The table below gives the volume per atom, shear modulus, bulk modulus and minimum optical phonon frequency of 9 crystals of four elements. I calculated all values with PET-OMAD-S in UPET.

```
crystal,volume per atom (Å³),shear modulus (GPa),bulk modulus (GPa),min. optical phonon at Γ (cm⁻¹)
HfNb3CN3 (Pm-3m),10.8,157.5,279,-118.90
MgZrOs2C4 (P4mm),11.9,57.9,210,75.41
Al2In6AsN7 (Cm),15.4,44.3,122,38.03
Hf2NbWGe8 (Pmmm),16.4,85.9,136,92.88
Li4In2CdPd (R3m),17.0,19.9,52,52.64
Pt2Sn2SeS7 (Cm),22.2,25.6,41,66.04
Sr2CuWSe6 (Fm-3m),24.0,2.8,65,-82.08
CdHg3TeS3 (P3m1),27.3,12.9,52,17.02
In7SbAs5P (R3m),28.7,24.6,53,23.10
```

At 28.7 Å³, the volume per atom of In7SbAs5P is the largest in the set. The smallest volume per atom belongs to HfNb3CN3, with 10.8 Å³. The table shows a general trend of smaller volumes per atom in crystals with higher shear moduli. Compared with Sr2CuWSe6, In7SbAs5P has a higher shear modulus, 24.6 GPa against 2.8 GPa. Its volume per atom, however, is larger: 28.7 Å³ for In7SbAs5P and 24.0 Å³ for Sr2CuWSe6. As is customary, imaginary phonon frequencies appear in this table with a negative sign. A structure that has one is not stable in its present form. Whether each of these crystals can actually be made is not shown by such calculations. Some are known only on paper.